Calculations with r2SCAN in the unnamed code provided the Fermi velocity and formation energy of 18 crystals of space group P4/mmm, which are listed in the table below. The mean atomic mass follows from the chemical formula, so it does not depend on the calculations.

```
crystal  mean Fermi velocity (×10⁵ m/s)  formation energy (eV/atom)  mean atomic mass (u)
TiNi                               3.40                     -0.3117                    53
ZrHfSiC                            4.99                     -0.5016                    77
Sc2CN                              5.39                     -1.2239                    29
SrAgO2                             8.43                     -1.6660                    57
CdSnS2                             6.88                     -0.5486                    74
LiZnPt2                            8.57                     -0.6046                   116
Ti2AlW                             4.19                     -0.3038                    77
MgHgS2                             5.13                     -0.8348                    72
Ti2NiW                             3.54                     -0.1908                    85
ZrRuN2                             3.43                     -0.7231                    55
NaSbTe2                            3.37                     -0.4278                   100
ZrVSiC                             3.31                     -0.2089                    46
Ti2AlIr                            3.38                     -0.6318                    79
Ti2CN                              6.28                     -1.5365                    30
Mn2FeNi                            2.83                      0.4548                    56
HfTaCN                             9.24                     -1.2663                    96
TiMoN2                             5.47                     -1.0486                    43
In2CuIr                            4.60                     -0.0080                   121
```

Of all entries, HfTaCN shows the highest Fermi velocity and Mn2FeNi the lowest, with values of 9.24 ×10⁵ m/s and 2.83 ×10⁵ m/s. A crystal with a higher Fermi velocity usually has a lower formation energy, with some exceptions.

The comparison of LiZnPt2 with Sc2CN departs from the trend: the Fermi velocity is 8.57 ×10⁵ m/s for LiZnPt2 and 5.39 ×10⁵ m/s for Sc2CN, but the formation energy is -0.6046 eV/atom and -1.2239 eV/atom, so LiZnPt2 has the higher value. SrAgO2 and LiZnPt2 differ little in Fermi velocity (8.43 ×10⁵ m/s and 8.57 ×10⁵ m/s) but markedly in formation energy (-1.6660 eV/atom and -0.6046 eV/atom).